The table below lists the elastic constant C12, Young's modulus and elastic constant C44 of 18 crystals of three elements, as calculated with PBE in VASP.

```
crystal,C12 (GPa),Young's modulus (GPa),C44 (GPa)
Cd2AsI (P3m1),27.9,16,2
Pd2TeSe (P-6m2),106.8,33,7
BaLi4N2 (I4_1/amd),9.6,53,9
CsCaCl3 (cubic perovskite),10.6,34,10
MgTaO3 (cubic perovskite),101.2,112,11
AuPS4 (I-4),0.5,32,18
MgBeSe2 (P6_3mc),37.0,64,19
Sr2NF (R-3m),32.2,81,24
CaLu2S4 (spinel),56.2,43,26
HfSiO4 (F-43m),99.0,63,29
MgHgS2 (P4/mmm),43.2,73,30
LaAl3Ni (I4mm),36.5,119,51
PbZrO3 (cubic perovskite),87.3,200,64
Ga3InN4 (P3m1),97.8,213,70
TlCo3N (Pm-3m),132.2,213,81
MgSiO3 (R-3),139.2,296,94
Al4PN3 (P-43m),113.5,212,114
TaVN2 (P-6m2),182.8,570,228
```

Of the crystals in the table, TaVN2 has the highest Young's modulus, at 570 GPa, and Cd2AsI has the lowest, at 16 GPa. A tendency is apparent: where the elastic constant C44 is higher, the Young's modulus is usually higher as well. The tendency is not followed by CaLu2S4 and MgTaO3. Here CaLu2S4 has the higher elastic constant C44, 26 GPa compared with 11 GPa, while its Young's modulus of 43 GPa is lower than the value of 112 GPa for MgTaO3.